# Crystals of space group I-4m2 that contain oxygen: band gap and net spin moment per atom

For 9 crystals of space group I-4m2 that contain oxygen, band gap and net spin moment per atom as calculated with r2SCAN+rVV10 using VASP. The structures used had been relaxed with PBEsol. Mean atomic mass: from the formula, not from the calculations.

```
crystal    mean atomic mass (u)  band gap (eV)  net moment per atom (μB)
TaFeO4                     50.1            2.0                      0.00
FeSbO4                     40.3            2.3                      0.00
NbFeO4                     35.5            1.4                      0.00
TiNbO4                     34.1            0.0                      0.12
Zn2CuO3                    40.4            0.0                      0.17
HfVO4                      48.9            0.0                      0.17
TaVO4                      49.3            0.0                      0.33
LaGdAs2O8                  47.8            4.4                      0.58
LaGdP2O8                   40.5            4.8                      0.58
```

In this table, net spin moment per atom does not follow band gap in any clear way.